**Crystals that contain lithium: elastic constant C44 and formation energy**

Calculations with PBEsol, carried out in Quantum ESPRESSO 7.5, yielded the elastic constant C44 and formation energy of the 10 crystals that contain lithium shown in the table.

```
crystal,structure,C44 (GPa),formation energy (eV/atom)
Li2ZrN2,P-3m1,108,-1.2633
LiZnP,half-Heusler,60,-0.5525
Li2CuSn,F-43m,60,-0.3486
LiZn,CsCl type,53,-0.1238
LiPd,CsCl type,50,-0.3634
LiAu,CsCl type,48,-0.4952
LiPbH3,cubic perovskite,35,0.1406
LiCdN,half-Heusler,14,-0.0274
Li4PCl,R-3m,12,-0.9779
CsLiTe,P4/nmm,7,-1.0824
```

The formation energy and the elastic constant C44 vary largely independently of each other in the table. Among the crystals listed, LiPbH3 has the highest formation energy, at 0.1406 eV/atom, and Li2ZrN2 the lowest, at -1.2633 eV/atom.